Crystals of space group P-1 that contain oxygen, calculated minimum direct gaps

The 8 crystals of space group P-1 that contain oxygen in the table come with their minimum direct gaps. These are PBE results from GPAW. Structure relaxation was done separately, with PBEsol. Mean atomic masses were not calculated. They were taken from the formulas.

```
crystal        mean atomic mass (u)  minimum direct gap (eV)
Ca2MgBi2H4O10                 36.13                     1.61
Li4SnO4                       23.39                     2.65
Ca2MgSb2H4O10                 26.95                     2.90
Ca2MgAs2H4O10                 22.02                     4.19
Li4GeO4                       18.27                     4.29
Li4SiO4                       13.32                     5.26
Ca2MgP2H4O10                  17.39                     5.85
LiBeBO3                       12.46                     6.46
```

In this table, the minimum direct gap tends to drop as the mean atomic mass rises. An example against the trend: Ca2MgSb2H4O10 has a mean atomic mass of 26.95 u, Li4SnO4 one of 23.39 u. The minimum direct gap of Ca2MgSb2H4O10 is 2.90 eV, which is larger than 2.65 eV for Li4SnO4.

The largest minimum direct gap in the table belongs to LiBeBO3, at 6.46 eV. The smallest belongs to Ca2MgBi2H4O10, at 1.61 eV. Along Ca2MgP2H4O10 5.85 eV, Ca2MgAs2H4O10 4.19 eV, Ca2MgSb2H4O10 2.90 eV, Ca2MgBi2H4O10 1.61 eV, every step down the group gives a lower value of minimum direct gap.